### On the volume per atom and density of crystals of space group P3m1 that contain phosphorus

For 18 crystals of space group P3m1 that contain phosphorus, volume per atom and density were calculated with SevenNet-0 in SevenNet and are tabulated below. The mean atomic mass is not a calculated result but follows from the formula.

```
crystal    volume per atom (Å³)  mean atomic mass (u)  density (g/cm³)
B3Sb2P                     16.4                    51             5.19
In3Sb2P                    33.1                   103             5.17
In3P2N                     22.6                    70             5.15
Ga3Sb2P                    26.7                    81             5.01
In3SbP2                    29.6                    88             4.94
Ga2SbP                     24.9                    73             4.88
Ni3Si5P                    13.4                    39             4.79
Al2BiP                     26.1                    73             4.68
Ga3AsP2                    21.7                    58             4.41
Ga3P2N                     18.1                    48             4.36
AlIn2AsP2                  25.4                    66             4.29
Ga6AsP5                    21.3                    54             4.21
AlIn2P3                    24.4                    58             3.96
GaAlP2                     20.9                    40             3.16
Al3SbP2                    23.3                    44             3.15
Al2GaP3                    20.9                    36             2.87
Al5GaP6                    20.9                    33             2.59
Na3Li3P2                   19.6                    19             1.60
```

Where the mean atomic mass is higher, the volume per atom is usually larger too. This does not hold for B3Sb2P and Al2GaP3. Although B3Sb2P has the higher mean atomic mass (51 u against 36 u), its volume per atom of 16.4 Å³ is smaller than the 20.9 Å³ of Al2GaP3. In3Sb2P shows the largest volume per atom here (33.1 Å³), while Ni3Si5P shows the smallest (13.4 Å³). The 5 crystals that contain indium have a mean volume per atom of 27.0 Å³, the others one of 21.1 Å³.